Table of crystals that contain magnesium with their heat capacity at 300 K, static permittivity and effective hole mass

The table lists the heat capacity at 300 K, static permittivity and effective hole mass of 8 crystals that contain magnesium, calculated with PBEsol in VASP.

| crystal | isobaric heat capacity at 300 K (J/(K·mol of atoms)) | static relative permittivity | hole mass (mₑ) |
|---|---|---|---|
| MgTe (rock salt) | 24.7 | 22 | 0.44 |
| MgZnTe2 (P-4m2) | 23.8 | 10 | 0.28 |
| MgZn3Se4 (P-43m) | 23.6 | 9 | 0.27 |
| MgTe (zinc blende) | 23.5 | 8 | 0.40 |
| Mg3ZnSe4 (Cm) | 23.2 | 8 | 0.43 |
| MgSe (zinc blende) | 23.0 | 7 | 0.49 |
| MgS (P6_3mc) | 22.0 | 7 | 0.74 |
| MgO (wurtzite) | 18.3 | 6 | 0.97 |

The lowest heat capacity at 300 K belongs to MgO (18.3 J/(K·mol of atoms)), the highest heat capacity at 300 K to MgTe (rock salt) (24.7 J/(K·mol of atoms)). When we move to crystals whose heat capacity at 300 K is higher, the static permittivity mostly becomes higher too. The mean heat capacity at 300 K is 24.0 J/(K·mol of atoms) among the 3 crystals that contain tellurium, compared with 22.0 J/(K·mol of atoms) among the others.